We consider 11 crystals that contain niobium. Their densities of states near the Fermi level were computed in GPAW at the PBEsol level and are listed below. The structures used here come from an earlier relaxation with PBE. The mean atomic mass is not a result of the calculations. It follows directly from the formula.

| crystal | DOS within 0.2 eV of the Fermi level (states/eV per atom) | mean atomic mass (u) |
|---|---|---|
| TaNbC (P3m1) | 0.30 | 95 |
| Ba2NbRuO6 (P4/mmm) | 0.31 | 56 |
| Ta2NbMoP4 (Pm) | 0.33 | 84 |
| TaNb2C3 (P-3m1) | 0.34 | 67 |
| Sr2NbRuO6 (I4/m) | 0.36 | 47 |
| NbCr2CN2 (P3m1) | 0.36 | 39 |
| NbW3C4 (Imm2) | 0.39 | 87 |
| TaNb2N3 (P-3m1) | 0.46 | 68 |
| TiNbTe2Se2 (Pm) | 0.57 | 92 |
| NbTlSn2 (P6_3mc) | 0.57 | 134 |
| NbTeO (Cmmm) | 0.72 | 79 |

Among these crystals, the density of states near the Fermi level of NbTeO is highest, namely 0.72 states/eV per atom. That of TaNbC is lowest, namely 0.30 states/eV per atom. No clear connection between the mean atomic mass and the density of states near the Fermi level can be seen here. Consider the 4 crystals that contain carbon. Their mean density of states near the Fermi level is 0.35 states/eV per atom. The remaining crystals average 0.47 states/eV per atom.